The table reports defect formation energy and gap between filled and empty levels for 9 point defects in crystals that contain oxygen. These values were not measured but calculated, with PBEsol in VASP 6.6.1.

| crystal | crystal structure | defect | defect formation energy (eV) | gap between filled and empty levels (eV) |
|---|---|---|---|---|
| AlGa2InO6 | R3 | Ga vacancy (site 1 of 2), cell of 39 atoms | 8.94 | 0.0 |
| AlGaO3 | R-3 | Ga vacancy, cell of 39 atoms | 9.20 | 0.0 |
| AlInCu2O4 | R-3m | In vacancy, cell of 31 atoms | 5.19 | 0.0 |
| TaAgO3 | R-3c | Ag-on-Ta antisite, cell of 40 atoms | 11.91 | 0.0 |
| MgZn3O4 | P3m1 | O vacancy (site 4 of 8), cell of 47 atoms | 5.39 | 0.6 |
| MgAlGaO4 | Imma | O vacancy (next to 1 Al, 2 Ga and 1 Mg), cell of 27 atoms | 5.71 | 2.0 |
| HfSi2GeO8 | Pmm2 | O vacancy (site 4 of 8), cell of 23 atoms | 4.85 | 2.1 |
| Si3SnO8 | Cmmm | O vacancy (next to 2 Si and 1 Sn), cell of 23 atoms | 4.72 | 2.8 |
| Al3GaO6 | R3 | Ga-on-Al antisite (site 2 of 3), cell of 40 atoms | 3.06 | 4.7 |

Crystals with a larger gap between filled and empty levels tend to have a lower defect formation energy. An exception to this tendency is provided by the O vacancy in MgAlGaO4 and the In vacancy in AlInCu2O4: the O vacancy in MgAlGaO4 has the larger gap between filled and empty levels of the two (2.0 eV against 0.0 eV), yet its defect formation energy (5.71 eV) is higher than that of the In vacancy in AlInCu2O4 (5.19 eV). The defect formation energy is highest for the Ag-on-Ta antisite in TaAgO3 (11.91 eV) and lowest for the Ga-on-Al antisite in Al3GaO6 (3.06 eV). The defect energies are stated for neutral defects, with atoms exchanged with the pure elements.